Computed density, minimum optical phonon frequency and volume per atom of crystals that contain antimony

Calculations with PET-OMat-S+D3(BJ) in UPET supplied the density, minimum optical phonon frequency and volume per atom shown for the 9 crystals that contain antimony in this table. The mean atomic mass needs no calculation of this kind, since it is fixed by the formula of each crystal.

| crystal | structure | density (g/cm³) | min. optical phonon at Γ (cm⁻¹) | volume per atom (Å³) | mean atomic mass (u) |
|---|---|---|---|---|---|
| B6SbN7 | Fmm2 | 3.31 | −326.10 | 10.19 | 20.3 |
| In4BSb2P3 | Cm | 5.34 | −96.86 | 25.08 | 80.7 |
| BiSb3Te3S3 | R3m | 6.20 | 13.12 | 28.22 | 105.3 |
| SbSBr | Pnma | 4.95 | 28.45 | 26.12 | 77.9 |
| Sb6Te8S | C2/m | 6.40 | 35.15 | 30.83 | 118.9 |
| Sb4Te5S | Pm | 6.29 | 40.81 | 30.53 | 115.7 |
| InBi2SbTe6 | Pm | 7.35 | 40.98 | 32.06 | 142.0 |
| Bi2Sb2Te5Se | P2/m | 7.20 | 42.30 | 31.80 | 137.8 |
| Sc2Sb2Te3S3 | Cm | 5.06 | 44.40 | 26.64 | 81.2 |

Crystals with a higher minimum optical phonon frequency tend to have a larger volume per atom as well, though the trend is not strict. Compare Sc2Sb2Te3S3 with Sb6Te8S. The former has the higher minimum optical phonon frequency, 44.40 cm⁻¹ against 35.15 cm⁻¹, but its volume per atom is smaller, 26.64 Å³ against 30.83 Å³. Imaginary phonon frequencies are written as negative numbers in this table, and any such entry means that the structure is not stable in this form.